Below are 9 crystals of space group P6/mmm. Their volume per atom and elastic constant C33 were computed at the LDA level with GPAW.

```json
[
  {"crystal": "WB2", "volume per atom (Å³)": 8.49, "C33 (GPa)": 439},
  {"crystal": "LuB2", "volume per atom (Å³)": 10.59, "C33 (GPa)": 384},
  {"crystal": "YB2", "volume per atom (Å³)": 11.52, "C33 (GPa)": 369},
  {"crystal": "Zr", "volume per atom (Å³)": 21.43, "C33 (GPa)": 211},
  {"crystal": "Ta", "volume per atom (Å³)": 17.51, "C33 (GPa)": 444},
  {"crystal": "LaCu2", "volume per atom (Å³)": 19.18, "C33 (GPa)": 85},
  {"crystal": "LaGa2", "volume per atom (Å³)": 22.56, "C33 (GPa)": 107},
  {"crystal": "ScB2", "volume per atom (Å³)": 9.56, "C33 (GPa)": 401},
  {"crystal": "Li2Pt", "volume per atom (Å³)": 12.85, "C33 (GPa)": 277}
]
```

- The volume per atom and the elastic constant C33 are roughly opposed here. A larger volume per atom generally comes with a lower elastic constant C33.
- Ta and LuB2 run against this tendency. Although Ta has the larger volume per atom (17.51 Å³, compared with 10.59 Å³ for LuB2), its elastic constant C33 of 444 GPa is higher than the 384 GPa of LuB2.
- Some crystals here contain boron, namely 4 of them. Their elastic constant C33 averages 398 GPa. The rest average 225 GPa.